### Computed values for crystals of space group F-43m: mean nearest-neighbour distance, formation energy and density

Calculations with SevenNet-0, performed in SevenNet, provide the mean nearest-neighbour distance, formation energy and density of 15 crystals of space group F-43m, which are shown in the table.

```json
[
  {"crystal": "NaLaZrHfO6", "mean nearest-neighbour distance (Å)": 2.231, "formation energy (eV/atom)": -3.121, "density (g/cm³)": 6.19},
  {"crystal": "NaLaHfSnO6", "mean nearest-neighbour distance (Å)": 2.213, "formation energy (eV/atom)": -2.648, "density (g/cm³)": 6.75},
  {"crystal": "ZnAl4CdO8", "mean nearest-neighbour distance (Å)": 1.956, "formation energy (eV/atom)": -2.546, "density (g/cm³)": 4.75},
  {"crystal": "CaHfSnPbO6", "mean nearest-neighbour distance (Å)": 2.224, "formation energy (eV/atom)": -2.364, "density (g/cm³)": 7.66},
  {"crystal": "CaTiSnPbO6", "mean nearest-neighbour distance (Å)": 2.146, "formation energy (eV/atom)": -2.238, "density (g/cm³)": 6.53},
  {"crystal": "SrDyCdSbO6", "mean nearest-neighbour distance (Å)": 2.198, "formation energy (eV/atom)": -2.150, "density (g/cm³)": 6.62},
  {"crystal": "MgSc4ZnN4F4", "mean nearest-neighbour distance (Å)": 2.072, "formation energy (eV/atom)": -2.127, "density (g/cm³)": 3.53},
  {"crystal": "BaNaTiBiO6", "mean nearest-neighbour distance (Å)": 2.179, "formation energy (eV/atom)": -2.088, "density (g/cm³)": 6.14},
  {"crystal": "V4GaS8", "mean nearest-neighbour distance (Å)": 2.307, "formation energy (eV/atom)": -0.916, "density (g/cm³)": 3.81},
  {"crystal": "LiLuRhSb", "mean nearest-neighbour distance (Å)": 2.851, "formation energy (eV/atom)": -0.793, "density (g/cm³)": 9.46},
  {"crystal": "BeFeCoSi", "mean nearest-neighbour distance (Å)": 2.329, "formation energy (eV/atom)": -0.516, "density (g/cm³)": 6.48},
  {"crystal": "Lu4CdPd", "mean nearest-neighbour distance (Å)": 2.958, "formation energy (eV/atom)": -0.482, "density (g/cm³)": 10.10},
  {"crystal": "CaMgFeH6", "mean nearest-neighbour distance (Å)": 1.762, "formation energy (eV/atom)": -0.460, "density (g/cm³)": 2.72},
  {"crystal": "TaNbW2", "mean nearest-neighbour distance (Å)": 2.809, "formation energy (eV/atom)": -0.208, "density (g/cm³)": 15.61},
  {"crystal": "AgAu2Sn", "mean nearest-neighbour distance (Å)": 2.951, "formation energy (eV/atom)": -0.030, "density (g/cm³)": 13.03}
]
```

Among the crystals in the table, TaNbW2 has the highest density, at 15.61 g/cm³, and CaMgFeH6 the lowest, at 2.72 g/cm³. The density and the mean nearest-neighbour distance tend to rise together: most crystals with a higher density also have a larger mean nearest-neighbour distance. Not every pair follows this rule. With 6.53 g/cm³ against 3.81 g/cm³, CaTiSnPbO6 has a higher density than V4GaS8, but its mean nearest-neighbour distance is smaller: 2.146 Å compared with 2.307 Å.